Computed maximum zone-centre phonon frequency without LO shift and mean nearest-neighbour distance of selected crystals that contain sulfur

For 18 crystals that contain sulfur, the maximum zone-centre phonon frequency without LO shift and mean nearest-neighbour distance given below were obtained from PBEsol calculations performed in VASP.

| crystal | max. phonon at Γ, no LO shift (cm⁻¹) | mean nearest-neighbour distance (Å) |
|---|---|---|
| Zn3Cd2TeS4 (R3m) | 328.8 | 2.402 |
| YAuSO (P3m1) | 486.9 | 2.170 |
| In2BiSbS4 (C2/m) | 218.4 | 2.839 |
| KInS2 (R-3m) | 281.0 | 2.772 |
| ScAuTeS (Pmm2) | 348.7 | 2.541 |
| Bi2Sb2Te3S3 (Cm) | 236.1 | 2.814 |
| Rb4SnS4 (P-43m) | 324.6 | 2.816 |
| TaS (NiAs type) | 394.0 | 2.498 |
| Hg2SeS (Cm) | 258.5 | 2.580 |
| CuSiBiS (R3m) | 508.4 | 2.319 |
| SrHfS3 (P3m1) | 356.6 | 2.614 |
| ZrSO (P-4m2) | 485.4 | 2.200 |
| Zn3BeS4 (P-43m) | 507.0 | 2.199 |
| PtSO (P4/nmm) | 424.8 | 2.267 |
| NiCuSe2S2 (P2/m) | 398.7 | 2.284 |
| KHS (Pmc2_1) | 2583.8 | 1.954 |
| Hg2PbTe2S (P3m1) | 164.9 | 2.775 |
| ThS (rock salt) | 292.5 | 2.828 |

In2BiSbS4 has the largest mean nearest-neighbour distance in the table (2.839 Å), and KHS the smallest mean nearest-neighbour distance (1.954 Å). For the majority of entries, a higher maximum zone-centre phonon frequency without LO shift is accompanied by a smaller mean nearest-neighbour distance. Rb4SnS4 and Hg2SeS depart from this tendency. Rb4SnS4 has the higher maximum zone-centre phonon frequency without LO shift (324.6 cm⁻¹ against 258.5 cm⁻¹), yet its mean nearest-neighbour distance (2.816 Å) is larger than that of Hg2SeS (2.580 Å).